**Point defects in crystals that contain silicon with their computed distance to the site's neighbours and change in volume per atom**

Listed are 10 point defects in crystals that contain silicon together with their distance to the site's neighbours and change in volume per atom. The numbers come from calculations with SevenNet-0, run in SevenNet.

| crystal | crystal structure | defect | mean distance to neighbours (Å) | change in volume (%) |
|---|---|---|---|---|
| Pt2Si | P-62m | 16.7% Ni | 2.7750 | -1.171 |
| TiSi | Pnma | 25% Zn, +2.4% biaxial strain in the (100) plane | 2.6251 | 1.817 |
| Ni6SiGe | P4/mmm | 4.17% Al | 2.5165 | 1.329 |
| ZnSiAs2 | R3m | 14.3% Ga | 2.4683 | 0.406 |
| Si | R-3m | 12.5% P, −2% biaxial strain in the (111) plane | 2.3447 | -0.967 |
| Si2GeC | Pmn2_1 | 12.5% In | 2.2272 | 5.776 |
| MoSiC2 | P3m1 | 25% Nb | 2.1316 | 1.753 |
| SiGe | Imm2 | C-doped, −1.2% biaxial strain in the (110) plane, cell of 32 atoms | 1.9734 | -2.598 |
| Si2N2O | Cmc2_1 | 12.5% Ru | 1.9244 | 3.904 |
| SiC | R3m | 5% N | 1.9081 | -0.458 |

The largest distance to the site's neighbours in the table belongs to Pt2Si with 16.7% Ni, at 2.7750 Å. At the other end, SiC with 5% N has the smallest distance to the site's neighbours, at 1.9081 Å. If you sort the entries by change in volume per atom, the distance to the site's neighbours does not follow any clear pattern.